## Minimum direct gap, density and mean nearest-neighbour distance across a set of crystals of space group P4/mmm

The table below lists the calculated minimum direct gap, density and mean nearest-neighbour distance of 8 crystals of space group P4/mmm, obtained with PBEsol in SIESTA 5.4.2. The mean atomic mass is not a calculated result but follows directly from the chemical formula. Not all of these crystals need be possible to make, and calculations of this kind cannot settle the question. Some exist only on paper.

| crystal | minimum direct gap (eV) | density (g/cm³) | mean atomic mass (u) | mean nearest-neighbour distance (Å) |
|---|---|---|---|---|
| Li2AgN | 1.041 | 3.5 | 33.94 | 1.99 |
| ZrSn2PbO6 | 1.181 | 7.1 | 63.18 | 2.25 |
| LiInF2 | 0.546 | 4.1 | 39.94 | 2.48 |
| BaNa4S2Cl2 | 2.438 | 2.3 | 40.48 | 2.77 |
| BaNa4S2Br2 | 2.217 | 2.7 | 50.36 | 2.81 |
| CsCd4As3 | 0.187 | 6.3 | 100.91 | 2.86 |
| BaNa4S2I2 | 2.006 | 3.0 | 60.80 | 2.87 |
| CsNaICl | 3.428 | 3.1 | 79.56 | 3.24 |

Among these crystals, CsNaICl has the largest minimum direct gap at 3.428 eV, while CsCd4As3 has the smallest at 0.187 eV. Broadly, crystals with a larger minimum direct gap tend to have a lower density.

ZrSn2PbO6 does not fit this tendency: its minimum direct gap is larger than that of LiInF2 (1.181 eV against 0.546 eV), yet its density is higher (7.1 g/cm³ against 4.1 g/cm³). Likewise, the minimum direct gap of CsNaICl (3.428 eV) is larger than that of BaNa4S2Br2 (2.217 eV), even though the density of CsNaICl is higher: 3.1 g/cm³ against 2.7 g/cm³.